Listed below are the calculated distance to the site's neighbours, change in volume per atom and density of states near the Fermi level of 7 point defects in crystals that contain yttrium. All values come from r2SCAN+SOC calculations carried out in the unnamed plane-wave code.

```json
[
  {"crystal": "YC2", "crystal structure": "I4/mmm", "defect": "Hf-doped, cell of 24 atoms", "mean distance to neighbours (Å)": 2.5110, "change in volume (%)": -3.1, "DOS within 0.4 eV of the Fermi level (states/eV per atom)": 0.246},
  {"crystal": "Y5Si3", "crystal structure": "P6_3/mcm", "defect": "La-doped, cell of 32 atoms", "mean distance to neighbours (Å)": 3.1659, "change in volume (%)": 1.2, "DOS within 0.4 eV of the Fermi level (states/eV per atom)": 0.570},
  {"crystal": "YAl2", "crystal structure": "cubic Laves", "defect": "Zr-doped, cell of 24 atoms", "mean distance to neighbours (Å)": 3.2439, "change in volume (%)": -1.8, "DOS within 0.4 eV of the Fermi level (states/eV per atom)": 0.441},
  {"crystal": "Y2BiO2", "crystal structure": "I4/mmm", "defect": "25% S", "mean distance to neighbours (Å)": 2.5021, "change in volume (%)": 10.6, "DOS within 0.4 eV of the Fermi level (states/eV per atom)": 0.178},
  {"crystal": "YB4", "crystal structure": "P4/mbm", "defect": "Lu-doped, cell of 40 atoms", "mean distance to neighbours (Å)": 2.8054, "change in volume (%)": -0.5, "DOS within 0.4 eV of the Fermi level (states/eV per atom)": 0.110},
  {"crystal": "YSi2", "crystal structure": "I4_1/amd", "defect": "Ga-doped, cell of 54 atoms", "mean distance to neighbours (Å)": 2.3885, "change in volume (%)": 0.2, "DOS within 0.4 eV of the Fermi level (states/eV per atom)": 0.400},
  {"crystal": "Y8C3N", "crystal structure": "R-3m", "defect": "3.12% Hf", "mean distance to neighbours (Å)": 2.2081, "change in volume (%)": -1.1, "DOS within 0.4 eV of the Fermi level (states/eV per atom)": 0.698}
]
```

Of all crystals listed, Zr-doped YAl2 has the largest distance to the site's neighbours (3.2439 Å), while Y8C3N with 3.12% Hf has the smallest (2.2081 Å). Within this table, the change in volume per atom and the distance to the site's neighbours appear to be unrelated.